Calculations with EAM in LAMMPS 22 Jul 2025 have now been completed for 15 films with (001) faces that contain aluminium, and the table presents the resulting mean nearest-neighbour distance and surface energy.

| crystal | crystal structure | film | mean nearest-neighbour distance (Å) | surface energy (J/m²) |
|---|---|---|---|---|
| Al4Ni3(001) | C2/m | 13.6 Å | 2.393 | 1.6 |
| AlNi(001) | Pmmn | 10.2 Å | 2.441 | 1.7 |
| Al2CoNi(001) | Cmcm | 4.1 Å | 2.453 | 2.7 |
| AlCu3(001) | Pmmn | 4.6 Å | 2.484 | 1.4 |
| Al2Cu3(001) | C2/m | 12.9 Å | 2.512 | 1.6 |
| AlCu5(001) | P2/m | 6.3 Å | 2.547 | 1.3 |
| AlCu(001) | C2/m | 13.0 Å | 2.558 | 1.5 |
| Al2Cu(001) | Immm | 16.6 Å | 2.610 | 1.1 |
| Al5Ni(001) | P2/m | 6.5 Å | 2.620 | 1.0 |
| Al4Cu(001) | Immm | 7.0 Å | 2.664 | 1.0 |
| Al2CuAg2(001) | C2/m | 4.6 Å | 2.716 | 1.2 |
| Al(001) | fcc | 8.0 Å | 2.821 | 0.9 |
| Al3Ag(001) | C2/m | 14.4 Å | 2.830 | 1.0 |
| Al5Ag(001) | P2/m | 20.8 Å | 2.838 | 1.0 |
| MgAl(001) | P2/m | 15.1 Å | 2.868 | 0.6 |

Among all entries, the mean nearest-neighbour distance is largest for MgAl(001), with 2.868 Å, and smallest for Al4Ni3(001), with 2.393 Å. Where the mean nearest-neighbour distance is larger, the surface energy is usually lower. This does not hold for Al2CoNi(001) and Al4Ni3(001). The mean nearest-neighbour distance is 2.453 Å for Al2CoNi(001) and 2.393 Å for Al4Ni3(001), while the surface energy is 2.7 J/m² and 1.6 J/m², so the surface energy of Al2CoNi(001) is higher. An almost identical mean nearest-neighbour distance, 2.441 Å for AlNi(001) and 2.453 Å for Al2CoNi(001), does not lead to a similar surface energy. The values are 1.7 J/m² and 2.7 J/m².